Here we have 12 crystals of four elements. For each one the table gives the longitudinal speed of sound and volume per atom. These are calculated values, from PET-OMAD-S runs in UPET.

| crystal | structure | longitudinal speed of sound (km/s) | volume per atom (Å³) |
|---|---|---|---|
| Ta3Nb3GaPt | R-3 | 4.62 | 16.8 |
| MgAu2SnSe4 | C2/m | 3.08 | 23.1 |
| Mg2BeCd2Te5 | R3m | 3.46 | 31.4 |
| Al2Ga3InN6 | P3m1 | 7.37 | 11.7 |
| Ga4SbAsP2 | Cm | 4.86 | 22.7 |
| Ti4Sb2AsP | P2/m | 5.36 | 18.3 |
| Ga3InB2P6 | P-4m2 | 6.39 | 17.6 |
| In6SbAsP4 | C222 | 4.24 | 27.2 |
| Si4Ge3Sn2C3 | P3m1 | 6.02 | 17.3 |
| Ga2In3AsP4 | R3m | 4.80 | 23.8 |
| ZnCdSeS | P3m1 | 4.15 | 23.5 |
| MgHg2SeS2 | I-4m2 | 3.47 | 25.4 |

Start with the extremes. Al2Ga3InN6 has the highest longitudinal speed of sound in the table, at 7.37 km/s. MgAu2SnSe4 has the lowest, at 3.08 km/s. The volume per atom and the longitudinal speed of sound tend to move in opposite directions in this table. A crystal with a larger volume per atom will most often have a lower longitudinal speed of sound. A few may break the pattern. The trend does not hold for every pair. Compare In6SbAsP4 with MgAu2SnSe4. The volume per atom of In6SbAsP4 is 27.2 Å³, that of MgAu2SnSe4 is 23.1 Å³. But the longitudinal speed of sound of In6SbAsP4 is higher, at 4.24 km/s against 3.08 km/s. Compare two groups. Group one: the 3 crystals that contain magnesium, with a mean longitudinal speed of sound of 3.34 km/s. Group two: the rest, with 5.31 km/s. Compare MgAu2SnSe4 and Ga4SbAsP2. Their volume per atom is nearly the same: 23.1 Å³ and 22.7 Å³. Their longitudinal speed of sound is clearly not: 3.08 km/s and 4.86 km/s.